This table summarises the lattice parameter c and density of states near the Fermi level of 13 crystals of space group P-62m that contain palladium. Each value comes from a PBEsol calculation run in the unnamed code.

| crystal | c (Å) | DOS within 0.2 eV of the Fermi level (states/eV per atom) |
|---|---|---|
| SmCdPd | 4.12 | 3.73 |
| CeMgPd | 4.04 | 2.74 |
| CeHgPd | 3.84 | 2.62 |
| Pd5Mo | 4.44 | 0.98 |
| YCdPd | 3.87 | 0.73 |
| LaCdPd | 4.10 | 0.67 |
| LuInPd | 3.68 | 0.62 |
| TiPdSi | 3.70 | 0.56 |
| ScPdSi | 3.91 | 0.55 |
| Zr3Al3PdRh2 | 3.43 | 0.51 |
| Zr3Al3PdIr2 | 3.44 | 0.45 |
| MnPdGe | 3.00 | 0.36 |
| Al2Pd | 3.01 | 0.34 |

The density of states near the Fermi level ranges from 0.34 states/eV per atom for Al2Pd to 3.73 states/eV per atom for SmCdPd. Sorting the table by lattice parameter c shows the density of states near the Fermi level generally increasing as well, with some exceptions. LaCdPd and CeHgPd go against this tendency. LaCdPd has the larger lattice parameter c (4.10 Å against 3.84 Å), yet its density of states near the Fermi level is lower (0.67 states/eV per atom against 2.62 states/eV per atom). Another such case is Pd5Mo. Its lattice parameter c is larger than that of CeMgPd (4.44 Å and 4.04 Å respectively), yet its density of states near the Fermi level is lower (0.98 states/eV per atom as opposed to 2.74 states/eV per atom). CeHgPd and YCdPd have almost the same lattice parameter c (3.84 Å and 3.87 Å) but clearly different values of density of states near the Fermi level (2.62 states/eV per atom and 0.73 states/eV per atom).